The table below lists the minimum optical phonon frequency, mean nearest-neighbour distance and maximum zone-centre phonon frequency without LO shift of 16 crystals that contain platinum, all calculated with CHGNet 0.3.0 in the chgnet package.

| crystal | min. optical phonon at Γ (cm⁻¹) | mean nearest-neighbour distance (Å) | max. phonon at Γ, no LO shift (cm⁻¹) |
|---|---|---|---|
| ThPt2Si2 (P4/nmm) | 11 | 2.606 | 301.0 |
| LiPt2 (cubic Laves) | 23 | 2.786 | 231.2 |
| CaPt2 (cubic Laves) | 39 | 2.889 | 173.8 |
| TiPt3 (Cu3Au type) | 56 | 2.794 | 141.0 |
| NaPt2 (cubic Laves) | 57 | 2.857 | 173.0 |
| Be2PtRu (P4/mmm) | 58 | 2.417 | 385.8 |
| Al3Pt2 (P-3m1) | 69 | 2.530 | 282.0 |
| AuPt (P4/mmm) | 71 | 2.797 | 119.2 |
| ScPt3 (Cu3Au type) | 71 | 2.843 | 183.0 |
| NiPt3 (Cu3Au type) | 75 | 2.747 | 161.7 |
| CoPt (P4/mmm) | 79 | 2.649 | 146.4 |
| LaPtBi (half-Heusler) | 81 | 3.017 | 90.2 |
| Cu3Pt (Cu3Au type) | 89 | 2.637 | 182.3 |
| YPtSb (half-Heusler) | 99 | 2.867 | 113.0 |
| Ni3Pt (Cu3Au type) | 99 | 2.578 | 202.3 |
| NiPt (P4/mmm) | 115 | 2.640 | 191.7 |

As a rule, crystals with a higher maximum zone-centre phonon frequency without LO shift have a smaller mean nearest-neighbour distance, though there are exceptions. Compared with CoPt, ScPt3 has the higher maximum zone-centre phonon frequency without LO shift (183.0 cm⁻¹ against 146.4 cm⁻¹), yet its mean nearest-neighbour distance of 2.843 Å is larger than the 2.649 Å of CoPt. The mean nearest-neighbour distance ranges from 2.417 Å for Be2PtRu up to 3.017 Å for LaPtBi.